We calculated the density of states near the Fermi level and volume per atom of 7 crystals of space group R3m that contain tellurium with LDA, using CP2K, and the results are collected in the table. The column for mean atomic mass is determined by the formula alone, not by the calculations.

```
crystal     DOS within 0.2 eV of the Fermi level (states/eV per atom)  volume per atom (Å³)  mean atomic mass (u)
ZrPbTe3                                                         0.290                30.420                 136.2
HgTe2C                                                          0.481                23.395                 117.0
NiTe                                                            0.572                18.318                  93.1
In2GeTe4                                                        0.240                28.469                 116.1
YBiTeSe                                                         0.518                28.823                 126.1
In2TeSeS                                                        0.232                24.788                  93.7
GaInGe2Te5                                                      0.273                27.034                 107.5
```

If we compare the mean atomic mass with the volume per atom, we find that the two rise together for the most part. One exception is HgTe2C compared with GaInGe2Te5. Although the mean atomic mass of HgTe2C is higher, at 117.0 u against 107.5 u, its volume per atom of 23.395 Å³ is smaller than the 27.034 Å³ of GaInGe2Te5.